# Computed volume per atom and minimum optical phonon frequency for crystals of space group R-3m

For this sheet I ran PBEsol calculations in the unnamed plane-wave code on 11 crystals of space group R-3m. The table gives the resulting volume per atom and minimum optical phonon frequency.

| crystal | volume per atom (Å³) | min. optical phonon at Γ (cm⁻¹) |
|---|---|---|
| GePb4 | 37.3 | 13 |
| Cs2O | 33.8 | 50 |
| Si3Ge2 | 21.0 | 58 |
| CuAgBr2 | 20.4 | -27 |
| Ce2AsN | 19.8 | 106 |
| InAgO2 | 14.6 | 84 |
| Sr3V2O8 | 13.8 | -77 |
| Zr2CN | 12.3 | 173 |
| NiAuO2 | 11.2 | 119 |
| MgHfN2 | 11.1 | 157 |
| NaAlO2 | 9.5 | 198 |

Crystals with a higher minimum optical phonon frequency mostly have a smaller volume per atom. The tendency does not hold for Si3Ge2 and Sr3V2O8: although the minimum optical phonon frequency of Si3Ge2 (58 cm⁻¹) is higher than that of Sr3V2O8 (-77 cm⁻¹), the volume per atom of Si3Ge2 (21.0 Å³) is larger than that of Sr3V2O8 (13.8 Å³). Among these crystals, the volume per atom of GePb4 is largest, at 37.3 Å³, while that of NaAlO2 is smallest, at 9.5 Å³. A negative entry in this phonon table stands for an imaginary frequency, so I conclude that the structure is not stable in this form.